Using SevenNet with SevenNet-0, the lattice parameter a and Debye temperature were calculated for 8 crystals of space group Pa-3, and the results are collected in the table below.

| crystal | a (Å) | elastic Debye temperature (K) |
|---|---|---|
| PdTe2 | 6.69 | 106 |
| PdSe2 | 6.24 | 108 |
| PdAs2 | 6.10 | 168 |
| PtAs2 | 6.06 | 204 |
| NiAs2 | 5.79 | 241 |
| IrO2 | 4.93 | 434 |
| RuO2 | 4.90 | 519 |
| TiO2 | 4.88 | 728 |

Among these crystals, the Debye temperature is highest for TiO2 (728 K) and lowest for PdTe2 (106 K). In this table, the ranking by Debye temperature is the ranking by lattice parameter a turned upside down. For the crystals that contain oxygen, 3 in total, the mean Debye temperature is 560 K. For the rest it is 165 K.